# Films with (100) faces: work function and density of states near the Fermi level

What follows is a table of 6 films with (100) faces, each given with its work function and density of states near the Fermi level. None of these figures was measured: they come from calculations with PBE+D3, carried out in VASP. Relaxation of the crystal structures preceded these calculations and was carried out with PBE.

```json
[
  {"crystal": "Ba2Ca3N10(100)", "crystal structure": "–", "film": "9 Å, Ba at the surface", "work function (eV)": 1.6, "DOS within 0.2 eV of the Fermi level (states/eV per atom)": 0.6},
  {"crystal": "Sr2Ca3N10(100)", "crystal structure": "–", "film": "9 Å, Sr at the surface", "work function (eV)": 2.2, "DOS within 0.2 eV of the Fermi level (states/eV per atom)": 0.6},
  {"crystal": "CaN2(100)", "crystal structure": "–", "film": "9 Å, Ca at the surface", "work function (eV)": 2.6, "DOS within 0.2 eV of the Fermi level (states/eV per atom)": 0.6},
  {"crystal": "Ca3Mg2N10(100)", "crystal structure": "–", "film": "9 Å, Mg at the surface", "work function (eV)": 2.9, "DOS within 0.2 eV of the Fermi level (states/eV per atom)": 0.6},
  {"crystal": "CaGa3Si(100)", "crystal structure": "I4mm", "film": "9.0 Å", "work function (eV)": 3.9, "DOS within 0.2 eV of the Fermi level (states/eV per atom)": 0.3},
  {"crystal": "Ga3AsN2(100)", "crystal structure": "I-4m2", "film": "7.0 Å", "work function (eV)": 4.0, "DOS within 0.2 eV of the Fermi level (states/eV per atom)": 0.1}
]
```

Where the work function is larger, the density of states near the Fermi level is generally lower.